## Calculated maximum gap near the Fermi level and maximum atomic spin moment of point defects in crystals that contain silicon

The 9 point defects in crystals that contain silicon considered here were each calculated with HSE06, using Quantum ESPRESSO 7.5, and their maximum gap near the Fermi level and maximum atomic spin moment are collected in the table. The geometries were taken from an earlier relaxation with r2SCAN.

```
crystal,crystal structure,defect,max. gap near the Fermi level (eV),max. spin moment of an atom (μB)
MgSiP2O8,Amm2,"P vacancy (site 1 of 2), cell of 23 atoms",3.19,0.386
KLaSiS4,P2_1/m,12.5% Cl,1.28,0.154
Si,diamond,"Mo-doped, cell of 54 atoms",1.35,1.201
SiS2,I-42d,"Au-doped, cell of 24 atoms",2.44,0.118
TiSiO4,F-43m,"V-doped, cell of 24 atoms",2.46,0.690
BeSiN2,Pna2_1,"N vacancy (site 2 of 2), cell of 31 atoms",2.95,0.084
TiSi3O8,P2/m,12.5% N,2.69,0.622
Si3N4,I-43d,"N vacancy, cell of 27 atoms",2.51,0.047
ZrSiO4,I4_1/a,"Zr vacancy, cell of 23 atoms",2.92,0.856
```

With a maximum atomic spin moment of 1.201 μB, Mo-doped Si stands at the top of the set. The N vacancy in Si3N4 stands at the bottom, with 0.047 μB. Taken across the table, maximum gap near the Fermi level and maximum atomic spin moment vary without any evident pattern between them.